Maximum zone-centre phonon frequency without LO shift, minimum optical phonon frequency and formation energy computed for crystals of space group P6/mmm that contain carbon

For 6 crystals of space group P6/mmm that contain carbon, the maximum zone-centre phonon frequency without LO shift, minimum optical phonon frequency and formation energy were calculated with PBEsol in VASP and are given in the table.

| crystal | max. phonon at Γ, no LO shift (cm⁻¹) | min. optical phonon at Γ (cm⁻¹) | formation energy (eV/atom) |
|---|---|---|---|
| NbC2 | 471.8 | -632 | 1.12 |
| LiZnC12 | 1411.9 | 39 | 0.06 |
| LiC6 | 1423.1 | 228 | -0.06 |
| NiC6 | 1488.5 | -139 | 0.32 |
| PdC6 | 1514.0 | -104 | 0.32 |
| AuC6 | 1586.1 | -57 | 0.41 |

NbC2 has the highest formation energy of the table, 1.12 eV/atom, and LiC6 the lowest, -0.06 eV/atom. Where the minimum optical phonon frequency is higher, the formation energy is usually lower. An exception is AuC6: its minimum optical phonon frequency is higher than that of NiC6 (-57 cm⁻¹ against -139 cm⁻¹), yet its formation energy is higher (0.41 eV/atom against 0.32 eV/atom).

A negative value in the table denotes an imaginary phonon frequency. Such a frequency indicates that the structure is not stable in this form.